### Table of minimum direct gap and electron affinity for films that contain sulfur

The table below gives calculated minimum direct gap and electron affinity for 15 films that contain sulfur, obtained with r2SCAN as implemented in VASP.

| crystal | crystal structure | film | minimum direct gap (eV) | electron affinity (eV) |
|---|---|---|---|---|
| CuSbS2(100) | Pnma | 12.0 Å | 0.6 | 4.81 |
| In4CdSb4S(11-20) | R3m | 6.8 Å | 0.8 | 4.28 |
| Mg3Te2S(110) | – | 12 Å, S at the surface | 1.2 | 3.31 |
| HgGeS(11-20) | P3m1 | 10.7 Å | 1.4 | 4.16 |
| InCd2CuS4(100) | I-42m | 5.6 Å | 1.6 | 3.77 |
| Cd4HgS5(11-20) | R3m | 8.3 Å | 1.8 | 4.34 |
| Cd5Te4S(11-20) | R3m | 6.8 Å | 1.9 | 3.73 |
| Cd5Se2S3(100) | I-4m2 | 4.2 Å | 2.3 | 3.72 |
| ZnCd2SeS2(100) | I-4m2 | 4.1 Å | 2.4 | 3.53 |
| Rb2S(111) | antifluorite | 13.6 Å | 2.4 | 0.77 |
| K2S(111) | antifluorite | 17.0 Å | 2.7 | 0.76 |
| NaYS2(11-20) | R-3m | 7.9 Å | 2.9 | 2.36 |
| Zn2BeSeS2(010) | Imm2 | 22.2 Å | 3.2 | 2.88 |
| KLuS2(11-20) | R-3m | 4.0 Å | 3.5 | 2.13 |
| MgS(10-10) | wurtzite | 13.9 Å | 3.9 | 2.72 |

There is a broad tendency for a larger electron affinity to go with a smaller minimum direct gap. MgS(10-10) and K2S(111) go against this tendency. The electron affinity of MgS(10-10) is larger (2.72 eV compared with 0.76 eV), but its minimum direct gap, at 3.9 eV, is larger than the 2.7 eV of K2S(111). At 4.81 eV, the electron affinity of CuSbS2(100) is the largest in the table, whereas that of K2S(111), at 0.76 eV, is the smallest.